The table lists the minimum optical phonon frequency and formation energy of 7 crystals that contain chromium, calculated with PBEsol in SIESTA.

\begin{tabular}{lrr}
\hline
crystal & min. optical phonon at Γ (cm⁻¹) & formation energy (eV/atom) \\
\hline
Cr2S3O3 (Cmmm) & -156.2 & -0.909 \\
YCrGe3 (P6\_3/mmc) & 58.1 & -0.397 \\
HfCrMo2 (P2/m) & 144.9 & 0.134 \\
TiCrH (Amm2) & 176.3 & -0.143 \\
CrNi4 (I4/m) & 209.1 & -0.041 \\
Cr2Al (I4/mmm) & 213.3 & -0.090 \\
TaCr (Cmmm) & 213.9 & 0.152 \\
\hline
\end{tabular}

A higher formation energy mostly goes with a higher minimum optical phonon frequency, though not in every case. Exceptions exist. One is HfCrMo2, whose formation energy of 0.134 eV/atom is higher than the -0.090 eV/atom of Cr2Al, while its minimum optical phonon frequency of 144.9 cm⁻¹ is lower than the 213.3 cm⁻¹ of Cr2Al. TaCr has the highest formation energy (0.152 eV/atom) and Cr2S3O3 the lowest formation energy (-0.909 eV/atom).

A negative frequency in the table marks an imaginary phonon mode. Where one appears, the structure is not stable in this form.